## Table of degree of spin polarisation near the Fermi level, mean nearest-neighbour distance, formation energy and net spin moment per atom for crystals that contain zinc

The table below lists the degree of spin polarisation near the Fermi level, mean nearest-neighbour distance, formation energy and net spin moment per atom of 10 crystals that contain zinc, as calculated with PBE in VASP 6.6.1.

\begin{tabular}{lrrrrr}
\hline
crystal & structure & degree of spin polarisation (\%) & mean nearest-neighbour distance (Å) & formation energy (eV/atom) & net moment per atom (μB) \\
\hline
Mn3Zn2Cr3C2 & P4mm & 23.4 & 2.09 & 0.04 & 1.07 \\
Mn2Zn2Te3Se & P3m1 & 5.0 & 2.82 & -0.17 & 1.20 \\
ZnCuO2 & P3m1 & 35.0 & 1.97 & -0.90 & 0.16 \\
Zn4CuO5 & R3m & 37.8 & 1.99 & -1.21 & 0.05 \\
ZnFeNi2 & Pmmm & 52.3 & 2.52 & -0.12 & 0.90 \\
Zn2CoTe3 & Imm2 & 14.3 & 2.60 & -0.21 & 0.43 \\
Zn2CdCuO4 & Amm2 & 63.1 & 2.00 & -0.99 & 0.11 \\
Mn3Zn2In & P4/mmm & 47.1 & 2.67 & 0.12 & 1.50 \\
Mn2ZnCu & P4/mmm & 58.6 & 2.59 & 0.14 & 1.73 \\
Li3Mn2Zn3 & P4mm & 42.2 & 2.66 & 0.10 & 0.91 \\
\hline
\end{tabular}

- Crystals with a larger net spin moment per atom tended to have a higher formation energy as well.
- Compared with Li3Mn2Zn3, Mn2Zn2Te3Se had a larger net spin moment per atom, 1.20 μB against 0.91 μB, and yet a lower formation energy, −0.17 eV/atom against 0.10 eV/atom, contrary to the tendency.
- Of the crystals in the table, Mn2ZnCu had the largest net spin moment per atom, at 1.73 μB, and Zn4CuO5 the smallest, at 0.05 μB.
- Averaged over the 3 crystals that contain oxygen, the net spin moment per atom was 0.11 μB, and over the remaining ones 1.11 μB.